Crystals that contain tin: calculated band gap and volume per atom

This table collects calculated band gap and volume per atom for 8 crystals that contain tin, obtained with r2SCAN+rVV10 in the unnamed plane-wave code. The mean atomic mass follows from the chemical formula alone.

```
crystal   structure  band gap (eV)  volume per atom (Å³)  mean atomic mass (u)
SnSe2        I4/mcm          0.000                  25.5                 92.22
HfSnO4       I4_1/a          3.847                  11.2                 60.20
Pd3Sn4         C2/m          0.000                  20.3                113.44
Ni3Sn4         C2/m          0.000                  17.5                 92.99
HfSn3O8       I-42m          2.533                  11.3                 55.22
NiPd2Sn4         Cm          0.000                  19.4                106.62
Sn3Te4         R-3m          0.000                  32.9                123.79
SnPb3Te4      Pm-3m          0.205                  33.6                156.34
```

The largest volume per atom in the table belongs to SnPb3Te4, at 33.6 Å³, and the smallest to HfSnO4, at 11.2 Å³. Most crystals with a larger volume per atom also show a higher mean atomic mass. SnSe2 and NiPd2Sn4 are one exception to this tendency: SnSe2 has the larger volume per atom (25.5 Å³ against 19.4 Å³), yet its mean atomic mass is lower (92.22 u against 106.62 u).